### Gap between filled and empty levels and maximum atomic spin moment of point defects in crystals that contain indium

The table lists the gap between filled and empty levels and maximum atomic spin moment of 10 point defects in crystals that contain indium, calculated with HSE06 in VASP. The crystal structures had been relaxed beforehand with r2SCAN.

```
crystal    crystal structure                             defect  gap between filled and empty levels (eV)  max. spin moment of an atom (μB)
In2S3                   R-3c         Fe-doped, cell of 40 atoms                                       1.6                              3.95
CuInS2                 I-42d         Nb-doped, cell of 32 atoms                                       0.7                              1.40
Sc2InN3                 C2/m                            8.33% C                                       0.0                              0.30
InS                        –                     5.56% P, sheet                                       1.1                              0.29
In2Si2O7               Fd-3m         Zn-doped, cell of 44 atoms                                       0.0                              0.15
Ga4InN5                  I-4  Ga interstitial, cell of 31 atoms                                       0.5                              0.15
MgIn4CdS8              F-43m                           12.5% Zn                                       0.0                              0.11
In2CdO4               spinel                           6.25% Mg                                       0.2                              0.11
In3AsP2                 Imm2                           11.1% Si                                       0.0                              0.10
InGaZnO4                 R3m         Ca-doped, cell of 28 atoms                                       0.0                              0.09
```

The maximum atomic spin moment and the gap between filled and empty levels broadly move together: crystals with a larger maximum atomic spin moment generally have a larger gap between filled and empty levels. For Sc2InN3 with 8.33% C and In2CdO4 with 6.25% Mg the order is different: Sc2InN3 with 8.33% C has the larger maximum atomic spin moment (0.30 μB versus 0.11 μB), while its gap between filled and empty levels (0.0 eV) is smaller than that of In2CdO4 with 6.25% Mg (0.2 eV). Of the entries, 4 contain sulfur. Their mean gap between filled and empty levels is 0.9 eV, compared with 0.1 eV for the others.